Calculated values of volume per atom, formation energy and Debye temperature are given for 7 crystals of space group R-3m. All calculations were carried out in UPET at the PET-OMat-S level.

\begin{tabular}{lrrr}
\hline
crystal & volume per atom (Å³) & formation energy (eV/atom) & elastic Debye temperature (K) \\
\hline
NaInTe2 & 31.3 & -0.54 & 178.15 \\
NiCuTe2 & 19.6 & -0.04 & 220.09 \\
Ge8Te4SeS3 & 23.9 & -0.11 & 260.00 \\
CoIr3W2 & 14.7 & 0.11 & 397.20 \\
Co3Ru2Si10 & 13.8 & -0.38 & 428.12 \\
Al5Ni2 & 14.2 & -0.27 & 454.00 \\
Mn5Si2 & 11.0 & -0.32 & 574.02 \\
\hline
\end{tabular}

The Debye temperatures range from 178.15 K for NaInTe2 to 574.02 K for Mn5Si2. An inverse relation between Debye temperature and volume per atom is observed: a higher Debye temperature mostly goes with a smaller volume per atom. This does not hold for Ge8Te4SeS3 compared with NiCuTe2. With a higher Debye temperature, 260.00 K versus 220.09 K, Ge8Te4SeS3 nonetheless has a larger volume per atom, 23.9 Å³ versus 19.6 Å³. The 3 crystals that contain tellurium have a mean Debye temperature of 219.41 K, against 463.33 K for the rest.